## Comparing crystals of space group P3m1 by lattice parameters a

For 12 crystals of space group P3m1, the table gives the lattice parameters a as calculated with PBE+D3. The calculations were run in GPAW 26.7.0. The mean atomic mass follows from the formula of each crystal, so it is known before any calculation is run.

| crystal | a (Å) | mean atomic mass (u) |
|---|---|---|
| MgZnPI | 4.27 | 62 |
| Cd2SeS | 4.22 | 84 |
| AlGaTe2 | 4.11 | 88 |
| AlGa2As3 | 4.05 | 65 |
| Al2AsP | 3.94 | 40 |
| GaAlP2 | 3.88 | 40 |
| Al3AsPN | 3.66 | 33 |
| ZnGeAsN | 3.52 | 57 |
| Ga4PN3 | 3.38 | 44 |
| Al4PN3 | 3.28 | 23 |
| GaAlN2 | 3.18 | 31 |
| ZnSiN2 | 3.06 | 30 |

As a general tendency, the mean atomic mass and the lattice parameter a rise together: crystals whose mean atomic mass is higher usually have a larger lattice parameter a. One exception is ZnGeAsN compared with Al2AsP: its mean atomic mass is higher, 57 u against 40 u, but its lattice parameter a of 3.52 Å is smaller than the 3.94 Å of Al2AsP.